# Calculated density and volume per atom of crystals of space group P6_3/mmc that contain tin

Calculations with PET-OMAD-S, carried out in UPET, yielded the density and volume per atom of the 10 crystals of space group P6_3/mmc that contain tin shown in the table. The mean atomic mass listed in the table is obtained from the formula alone.

| crystal | density (g/cm³) | volume per atom (Å³) | mean atomic mass (u) |
|---|---|---|---|
| Pt2Sn3 | 11.6 | 21.3 | 149.26 |
| HgSn3 | 9.1 | 25.5 | 139.18 |
| TiCoSn | 8.3 | 15.0 | 75.17 |
| V3Sn | 7.5 | 15.0 | 67.88 |
| AlSn2N | 6.4 | 18.2 | 69.60 |
| SiSn | 4.5 | 26.8 | 73.40 |
| Na2AgSn | 4.4 | 25.5 | 68.14 |
| Al3Sn | 4.4 | 18.9 | 49.91 |
| Li2Sn | 4.0 | 18.3 | 44.20 |
| Na2MgSn | 2.9 | 27.2 | 47.25 |

A higher density is in general accompanied by a higher mean atomic mass. An exception is formed by V3Sn and SiSn: V3Sn has the higher density (7.5 g/cm³ against 4.5 g/cm³), yet its mean atomic mass is lower (67.88 u against 73.40 u). SiSn has the heavier atoms, yet it is less dense than V3Sn. The reason is the volume per atom, which is 26.8 Å³ for SiSn and 15.0 Å³ for V3Sn. The density ranges from 2.9 g/cm³ for Na2MgSn to 11.6 g/cm³ for Pt2Sn3.